Crystals that contain niobium, with calculated minimum direct gap, volume per atom and formation energy

Calculations with PBE in ABINIT 10.8.3 gave the minimum direct gap, volume per atom and formation energy shown here. The table contains 12 crystals that contain niobium.

| crystal | structure | minimum direct gap (eV) | volume per atom (Å³) | formation energy (eV/atom) |
|---|---|---|---|---|
| LuNbSi2O8 | I-4m2 | 2.8 | 11.1 | -2.8558 |
| LiNbO3 | C2/c | 3.7 | 12.4 | -2.5332 |
| Na2TaNbO6 | P4mm | 2.5 | 12.7 | -2.5505 |
| Li2TaNbO6 | P4mm | 2.7 | 12.7 | -2.5664 |
| NaNbO3 | Amm2 | 3.1 | 12.8 | -2.4765 |
| KNbO3 | cubic perovskite | 2.2 | 13.0 | -2.5023 |
| K2TaNbO6 | P4mm | 2.4 | 13.2 | -2.5782 |
| KNbO3 | P4mm | 2.5 | 13.4 | -2.5137 |
| CsNbO3 | R3m | 3.7 | 16.0 | -2.3197 |
| NbFeSb | half-Heusler | 1.2 | 17.6 | -0.3277 |
| CsNbO3 | P4mm | 2.6 | 18.5 | -2.4552 |
| CsNbO3 | Amm2 | 4.2 | 19.4 | -2.3884 |

Among these crystals, the volume per atom is largest for CsNbO3 (Amm2) (19.4 Å³). It is smallest for LuNbSi2O8 (11.1 Å³). Crystals with a higher formation energy mostly have a larger volume per atom as well. This is a tendency, and exceptions occur. Against the trend, the volume per atom of LiNbO3 is smaller than that of K2TaNbO6, at 12.4 Å³ against 13.2 Å³. This holds although the formation energy of LiNbO3 is higher, at -2.5332 eV/atom against -2.5782 eV/atom. The comparison of NaNbO3 with KNbO3 (P4mm) gives another counterexample. For formation energy, the values are -2.4765 eV/atom for NaNbO3 and -2.5137 eV/atom for KNbO3 (P4mm), so the formation energy of NaNbO3 is higher. For volume per atom, the values are 12.8 Å³ for NaNbO3 and 13.4 Å³ for KNbO3 (P4mm), so the volume per atom of NaNbO3 is smaller. A mean volume per atom of 18.0 Å³ holds for the 3 crystals that contain caesium. The remaining crystals give a mean of 13.2 Å³. The formation energy is almost equal for KNbO3 (cubic perovskite) (-2.5023 eV/atom) and CsNbO3 (P4mm) (-2.4552 eV/atom). The volume per atom is 13.0 Å³ for KNbO3 (cubic perovskite) and 18.5 Å³ for CsNbO3 (P4mm).

Volumes calculated with PBE tend to be slightly larger than measured ones. The densities come out slightly too low as a result.